Below are 10 point defects in crystals that contain titanium. The defect formation energy, maximum shift of a host atom and density of states near the Fermi level shown for them are PBE+D3(BJ) results from GPAW.

\begin{tabular}{lrrrrr}
\hline
crystal & crystal structure & defect & defect formation energy (eV) & max. shift of a host atom (Å) & DOS within 0.4 eV of the Fermi level (states/eV per atom) \\
\hline
TiSnSe4 & P-3m1 & Ti vacancy, cell of 23 atoms & 5.02 & 0.7 & 0.317 \\
TiMoS4 & P-6m2 & S vacancy (next to 3 Ti), cell of 23 atoms & 1.82 & 0.6 & 0.265 \\
TiSn3Se8 & P2/m & Sn vacancy (site 1 of 2), cell of 23 atoms & 2.84 & 0.6 & 0.415 \\
ZrTiAs2Br2 & P2/m & As interstitial, cell of 25 atoms & 0.55 & 0.3 & 0.485 \\
TiTeS & P3m1 & Te-on-Ti antisite, cell of 27 atoms & 4.30 & 0.2 & 0.447 \\
TiS2 & CdI2 type & Ti interstitial, cell of 28 atoms & -2.96 & 0.1 & 0.399 \\
TiSe2 & CdI2 type & Cu interstitial, −3.6\% biaxial strain in the (0001) plane, cell of 28 atoms & 0.22 & 0.1 & 0.379 \\
TiVS4 & P-3m1 & V vacancy, −2.4\% biaxial strain in the (0001) plane, cell of 23 atoms & 4.94 & 0.1 & 0.432 \\
HfTiSe4 & P-3m1 & Hf vacancy, cell of 23 atoms & 6.70 & 0.0 & 0.502 \\
TiMoSe4 & P-6m2 & Mo vacancy, cell of 23 atoms & 5.26 & 0.0 & 0.597 \\
\hline
\end{tabular}

- The maximum shift of a host atom and the density of states near the Fermi level tend to go opposite ways. A larger maximum shift of a host atom usually comes with a lower density of states near the Fermi level. There can be exceptions.
- The As interstitial in ZrTiAs2Br2 and the Ti interstitial in TiS2 break the pattern. The maximum shift of a host atom of the As interstitial in ZrTiAs2Br2 is larger: 0.3 Å against 0.1 Å. But its density of states near the Fermi level is higher: 0.485 states/eV per atom against 0.399 states/eV per atom.
- Here is another exception. The Sn vacancy in TiSn3Se8 has the larger maximum shift of a host atom, 0.6 Å against 0.1 Å for the Cu interstitial in TiSe2. Still, its density of states near the Fermi level is higher: 0.415 states/eV per atom against 0.379 states/eV per atom.

Each defect is neutral. The energy is for atoms swapped with the pure elements.